**Screening of crystals of three elements: density, formation energy and band gap**

Listed below are the density, formation energy and band gap of 8 crystals of three elements, as obtained from calculations at the r2SCAN level with the unnamed plane-wave code. The mean atomic mass requires no calculation of the kind reported here, since it is fixed by the chemical formula.

```
crystal            density (g/cm³)  formation energy (eV/atom)  band gap (eV)  mean atomic mass (u)
RbAsF6 (R-3)                 3.788                       -2.66           6.65                    34
CsP4F13 (I-4)                2.683                       -2.55           5.02                    28
Zn2SiO4 (I-42d)              4.673                       -2.25           3.40                    32
ScTlS2 (P6_3/mmc)            5.607                       -1.62           1.20                    78
SnSeS (P4/mbm)               5.247                       -0.20           0.00                    77
NbMo3N4 (P-6m2)              8.888                       -0.69           0.00                    55
Hf3Ni2Si3 (Cmcm)            10.160                       -0.90           0.00                    92
NiCuSn2 (P-3m1)              8.428                       -0.11           0.00                    90
```

On the whole, a larger band gap is accompanied by a lower formation energy.